**Sodium vacancies: maximum shift of a host atom and outward shift of the neighbours**

I ran PET-OMat-S calculations in UPET for 9 sodium vacancies, and the table collects the resulting maximum shift of a host atom and outward shift of the neighbours.

<table>
<tr><th>crystal</th><th>crystal structure</th><th>defect</th><th>max. shift of a host atom (Å)</th><th>mean outward shift of neighbours (Å)</th></tr>
<tr><td>NaGa4</td><td>I4/mmm</td><td>Na vacancy, cell of 24 atoms</td><td>0.070</td><td>-0.01</td></tr>
<tr><td>Na6MnCl8</td><td>Fm-3m</td><td>Na vacancy, cell of 29 atoms</td><td>0.176</td><td>0.08</td></tr>
<tr><td>NaBi</td><td>P4/mmm</td><td>Na vacancy, cell of 31 atoms</td><td>0.192</td><td>-0.06</td></tr>
<tr><td>NaLi3H4</td><td>Pm-3m</td><td>Na vacancy, cell of 31 atoms</td><td>0.194</td><td>-0.03</td></tr>
<tr><td>K2NaGaP2</td><td>Ibam</td><td>Na vacancy, cell of 23 atoms</td><td>0.283</td><td>-0.10</td></tr>
<tr><td>Na3Bi</td><td>P6_3/mmc</td><td>Na vacancy (9-fold site), cell of 23 atoms</td><td>0.329</td><td>-0.20</td></tr>
<tr><td>NaCaSiHO4</td><td>P2_1</td><td>Na vacancy, cell of 31 atoms</td><td>0.440</td><td>-0.01</td></tr>
<tr><td>Na2MgPb</td><td>P6_3/mmc</td><td>Na vacancy, cell of 31 atoms</td><td>0.539</td><td>-0.16</td></tr>
<tr><td>Na6TlBi</td><td>R-3m</td><td>Na vacancy (next to 1 Bi, 10 Na and 3 Tl), cell of 31 atoms</td><td>1.110</td><td>-0.20</td></tr>
</table>

Crystals with a larger maximum shift of a host atom mostly turn out to have a smaller outward shift of the neighbours. The Na vacancy in NaCaSiHO4 and the Na vacancy in NaBi break the pattern. With 0.440 Å, the Na vacancy in NaCaSiHO4 has the larger maximum shift of a host atom (against 0.192 Å for the Na vacancy in NaBi), while its outward shift of the neighbours of -0.01 Å is larger than the -0.06 Å of the Na vacancy in NaBi. If I sort the table by maximum shift of a host atom, the Na vacancy in Na6TlBi comes out on top at 1.110 Å and the Na vacancy in NaGa4 at the bottom at 0.070 Å.